The table below summarises the outward shift of the neighbours, maximum shift of a host atom and gap between filled and empty levels of 15 point defects in crystals that contain sulfur. All values were obtained from GFN1-xTB calculations performed in tblite.

```
crystal    crystal structure                                                                               defect  mean outward shift of neighbours (Å)  max. shift of a host atom (Å)  gap between filled and empty levels (eV)
Pt4SeS7                    –                              Se-on-S antisite (site 3 of 3), sheet, cell of 36 atoms                                  0.01                          0.037                                     1.388
WMoSe2S2                P3m1                                                   W-on-Mo antisite, cell of 24 atoms                                 -0.03                          0.039                                     1.201
W2Mo2SeS7                 Pm                                     S-on-Mo antisite (next to 6 S), cell of 24 atoms                                 -0.02                          0.081                                     0.239
W3MoS8                 P-6m2                                            W vacancy (site 2 of 2), cell of 47 atoms                                  0.02                          0.102                                     0.000
W3MoSe2S6               P3m1                                            W vacancy (site 2 of 3), cell of 35 atoms                                 -0.05                          0.102                                     0.000
W3MoSe3S5                 Cm                                            S vacancy (site 5 of 5), cell of 23 atoms                                 -0.08                          0.125                                     0.342
WSeS                       –                                             S-on-W antisite, sheet, cell of 36 atoms                                  0.02                          0.130                                     0.539
W3MoSe4S4                 Pm                                     Se-on-W antisite (site 1 of 3), cell of 24 atoms                                  0.02                          0.150                                     0.303
WMoSeS3                 P3m1                                            S vacancy (site 2 of 3), cell of 23 atoms                                 -0.09                          0.153                                     0.569
W2MoSeS5                   –                      S-on-W antisite (next to 5 S and 1 Se), sheet, cell of 27 atoms                                 -0.01                          0.155                                     0.525
WMoS4                     Pm                                            S vacancy (site 2 of 4), cell of 35 atoms                                 -0.08                          0.171                                     0.875
W2MoSe2S4                 Cm                                  Se vacancy (next to 1 Mo and 2 W), cell of 26 atoms                                 -0.09                          0.178                                     0.933
PtSeS                      –                                                  Se vacancy, sheet, cell of 35 atoms                                 -0.19                          0.277                                     0.729
Mo2Se3S                 P3m1  Mo vacancy (next to 6 Se), −1% biaxial strain in the (0001) plane, cell of 23 atoms                                 -0.16                          0.303                                     0.000
PtS2                       –                                                  Pt vacancy, sheet, cell of 35 atoms                                 -0.26                          0.690                                     0.794
```

A mean outward shift of the neighbours of -0.04 Å is obtained for the 11 crystals that contain tungsten, as opposed to -0.15 Å for the rest of the set. A larger maximum shift of a host atom is, for the most part, accompanied by a smaller outward shift of the neighbours. Comparing the S-on-W antisite in WSeS with the W-on-Mo antisite in WMoSe2S2 illustrates a departure from the trend. With a maximum shift of a host atom of 0.130 Å against 0.039 Å, the S-on-W antisite in WSeS might be expected to follow the pattern, yet its outward shift of the neighbours of 0.02 Å is larger than the -0.03 Å found for the W-on-Mo antisite in WMoSe2S2. Another deviation concerns the Se-on-W antisite in W3MoSe4S4 and the S-on-Mo antisite in W2Mo2SeS7. Although the maximum shift of a host atom of the Se-on-W antisite in W3MoSe4S4 is larger (0.150 Å versus 0.081 Å), its outward shift of the neighbours is larger (0.02 Å versus -0.02 Å).